Sheets that contain selenium compared by effective hole mass and effective electron mass

Below are effective hole mass and effective electron mass for 8 sheets that contain selenium. All numbers come from r2SCAN+D4 calculations run in VASP. The crystal structures were relaxed beforehand with PBE+D3(BJ).

```
crystal             form  hole mass (mₑ)  electron mass (mₑ)
GaIn3Se4        2 layers            2.40                0.17
GaSe            2 layers            2.03                0.16
InSbSe3     single layer            0.38                0.15
Sb4Te3Se3       2 layers            2.92                0.15
In6TeSe4S   single layer            0.32                0.21
In4Se3S         2 layers            2.69                0.19
InSe            3 layers            1.51                0.16
Ga2In4Se5S      2 layers            2.24                0.18
```

The effective hole mass and the effective electron mass do not follow each other in any clear way here.